Calculated maximum shift of a host atom and defect formation energy of point defects in crystals that contain nitrogen

This table collects calculated maximum shift of a host atom and defect formation energy for 7 point defects in crystals that contain nitrogen. All values come from PET-OMat-S calculations carried out in UPET.

```
crystal    crystal structure                                                                      defect  max. shift of a host atom (Å)  defect formation energy (eV)
Ga4InN5                  I-4                                           He interstitial, cell of 31 atoms                          0.053                          1.99
Ga3In2N5                 R3m                                   N vacancy (site 5 of 5), cell of 29 atoms                          0.090                          2.59
Y2Sc2InN5               C2/m                          N vacancy (next to 2 Sc and 4 Y), cell of 29 atoms                          0.116                          3.78
HfTiN2                P4/mmm                         N vacancy (next to 2 Hf and 4 Ti), cell of 31 atoms                          0.122                          2.94
Si5GeN8                 R-3m                         N vacancy (next to 1 Ge and 3 Si), cell of 27 atoms                          0.144                          3.48
GaAlN2                  P3m1                                  Ga vacancy (site 2 of 2), cell of 31 atoms                          0.174                          6.86
Al3BN4                 P-42m  Al interstitial, +2.4% biaxial strain in the (001) plane, cell of 33 atoms                          1.822                          4.26
```

The maximum shift of a host atom is largest for the Al interstitial in Al3BN4 and smallest for the He interstitial in Ga4InN5, the two values being 1.822 Å and 0.053 Å. On the whole, the defect formation energy is higher where the maximum shift of a host atom is larger. The tendency does not hold for the N vacancy in HfTiN2 and the N vacancy in Y2Sc2InN5. With a maximum shift of a host atom of 0.122 Å, the N vacancy in HfTiN2 exceeds the N vacancy in Y2Sc2InN5 (0.116 Å), while its defect formation energy of 2.94 eV is lower than the 3.78 eV of the N vacancy in Y2Sc2InN5. Only neutral defects are treated, and the energies refer to atoms exchanged with the pure elements.